**Results for point defects in crystals that contain zinc: density of states near the Fermi level, defect formation energy and maximum shift of a host atom**

Below are 6 point defects in crystals that contain zinc with their density of states near the Fermi level, defect formation energy and maximum shift of a host atom. All values were calculated with PBEsol using VASP 6.6.1.

```
crystal   crystal structure                                                                      defect  DOS within 0.4 eV of the Fermi level (states/eV per atom)  defect formation energy (eV)  max. shift of a host atom (Å)
ZnAg6Sn                Pmm2                                         Sn-on-Zn antisite, cell of 32 atoms                                                       0.28                          −0.2                          0.071
BaZn2As2             I4/mmm                                                Zn vacancy, cell of 24 atoms                                                       0.28                           1.3                          0.138
ZrZnNi4               F-43m                                         Ni-on-Zr antisite, cell of 24 atoms                                                       0.88                           3.3                          0.225
ZrZn2           cubic Laves                                            B interstitial, cell of 25 atoms                                                       0.76                           1.3                          0.568
Ti2ZnPd              P4/mmm  Pd-on-Zn antisite, +2% biaxial strain in the (001) plane, cell of 32 atoms                                                       1.18                          −0.5                          0.012
ZnCu6Ge               P-6m2                                  Cu vacancy (site 1 of 2), cell of 23 atoms                                                       0.31                           0.7                          0.062
```

The maximum shift of a host atom ranges from 0.012 Å for the Pd-on-Zn antisite in Ti2ZnPd up to 0.568 Å for the B interstitial in ZrZn2. The maximum shift of a host atom and the defect formation energy mostly move together, so a larger maximum shift of a host atom usually means a higher defect formation energy. The Sn-on-Zn antisite in ZnAg6Sn doesn't follow this tendency: its maximum shift of a host atom is larger than that of the Cu vacancy in ZnCu6Ge (0.071 Å against 0.062 Å), yet its defect formation energy is lower (−0.2 eV against 0.7 eV). The defects are neutral, and their energies are for atoms exchanged with the pure elements.